Tabulated density and lattice parameter c of crystals of space group Fmm2 that contain antimony

This table collects the density and lattice parameter c of 9 crystals of space group Fmm2 that contain antimony. Each value was calculated in SevenNet with SevenNet-l3i5.

\begin{tabular}{lrr}
\hline
crystal & density (g/cm³) & c (Å) \\
\hline
GaIn3Sb2P2 & 5.047 & 12.465 \\
Li2Au2Sn2Sb3As & 6.727 & 11.585 \\
Au12Pb3Sb & 14.716 & 13.386 \\
Ni8BiSbAs6 & 8.329 & 13.154 \\
Ga3InSb2P2 & 4.945 & 11.951 \\
Li2Hg2Sn2Sb3As & 6.174 & 12.148 \\
Au12Sn3Sb & 14.715 & 9.966 \\
Li2Ag2Sn2Sb3As & 5.509 & 12.602 \\
Li2In2Sn2Sb3As & 4.961 & 12.485 \\
\hline
\end{tabular}

Within this set, the lattice parameter c does not follow the density in any clear way. The largest lattice parameter c in the table belongs to Au12Pb3Sb (13.386 Å), the smallest to Au12Sn3Sb (9.966 Å). Averaged over the 5 crystals that contain tin, the lattice parameter c is 11.757 Å. For the remaining crystals the mean is 12.739 Å. Not all of these crystals are necessarily accessible in practice. The calculations do not address this, and some exist only on paper.